Calculations with r2SCAN in VASP gave degree of spin polarisation near the Fermi level, density of states near the Fermi level and maximum atomic spin moment for 13 crystals of space group Pm. The results are listed below. The crystal structures were relaxed beforehand with PBE, a different method.

```
crystal      degree of spin polarisation (%)  DOS within 0.2 eV of the Fermi level (states/eV per atom)  max. spin moment of an atom (μB)
TiAlGa2P4                               83.3                                                        0.4                              0.76
MnFe4Pd3Pt2                             57.5                                                        0.6                              4.00
Fe3OsB4                                 57.2                                                        0.5                              2.28
Fe4CoNi4Pt                              54.5                                                        0.7                              3.07
MnFe4Ni3Pt2                             52.7                                                        0.6                              3.75
CoNi3Ag2Sn2                             24.7                                                        0.6                              1.83
V2NiPt3Si2                              20.9                                                        0.5                              1.73
MnFe3B4                                 19.2                                                        0.5                              2.43
FeMoPbP                                 18.3                                                        0.7                              1.87
Co2Ni2PtSi3                             15.9                                                        0.5                              1.38
GaFe3Mo3Ge                               6.5                                                        0.5                              2.65
Hf3MoSi4                                 3.9                                                        0.4                              0.64
Fe3Mo3GeSn                               1.2                                                        0.6                              2.67
```

The maximum atomic spin moment is largest for MnFe4Pd3Pt2 (4.00 μB) and smallest for Hf3MoSi4 (0.64 μB). Crystals with a higher density of states near the Fermi level mostly have a larger maximum atomic spin moment as well. CoNi3Ag2Sn2 does not follow this. Its density of states near the Fermi level is higher than that of GaFe3Mo3Ge, 0.6 states/eV per atom against 0.5 states/eV per atom. Yet its maximum atomic spin moment is smaller: 1.83 μB against 2.65 μB. 8 crystals contain iron. Their mean maximum atomic spin moment is 2.84 μB. For the others it is 1.27 μB.